Data set on point defects in crystals that contain niobium, with density of states near the Fermi level, defect formation energy and maximum shift of a host atom

The table lists density of states near the Fermi level, defect formation energy and maximum shift of a host atom for 11 point defects in crystals that contain niobium, all calculated with r2SCAN in the unnamed plane-wave code.

```
crystal     crystal structure                                      defect  DOS within 0.4 eV of the Fermi level (states/eV per atom)  defect formation energy (eV)  max. shift of a host atom (Å)
Ta2Nb3N5                P-6m2   N vacancy (site 1 of 3), cell of 39 atoms                                                      0.160                          5.06                          0.024
TiNbB4                 P6/mmm                Nb vacancy, cell of 53 atoms                                                      0.196                          2.26                          0.052
TaNb3VN5                 P3m1  Nb vacancy (site 1 of 3), cell of 39 atoms                                                      0.217                          3.89                          0.157
Hf3Nb2C5                 R-3m                Nb vacancy, cell of 29 atoms                                                      0.266                          7.28                          0.109
Ta2NbC3                 P-3m1            N interstitial, cell of 25 atoms                                                      0.299                          4.01                          0.198
NbSi2                  P6_422                Nb vacancy, cell of 26 atoms                                                      0.308                          2.62                          0.158
Zr3TiNb2N6                 Cm            O interstitial, cell of 25 atoms                                                      0.313                         -0.04                          0.327
NbMo2CN2                 P3m1  Mo vacancy (next to 6 N), cell of 23 atoms                                                      0.325                          1.83                          0.140
TiNb3N4                 P-6m2  Nb vacancy (site 1 of 2), cell of 31 atoms                                                      0.412                          4.05                          0.150
NbCuPd6                P4/mmm         Pd-on-Cu antisite, cell of 32 atoms                                                      0.743                          0.19                          0.027
Nb6AlGa                  Pm-3         Al-on-Ga antisite, cell of 32 atoms                                                      1.179                          0.06                          0.003
```

At the top of the range in maximum shift of a host atom stood the O interstitial in Zr3TiNb2N6 with 0.327 Å, and at the bottom the Al-on-Ga antisite in Nb6AlGa with 0.003 Å. No clear relation between maximum shift of a host atom and density of states near the Fermi level was found in this table. Defect energies are for neutral defects, with atoms taken from or given to the pure elements.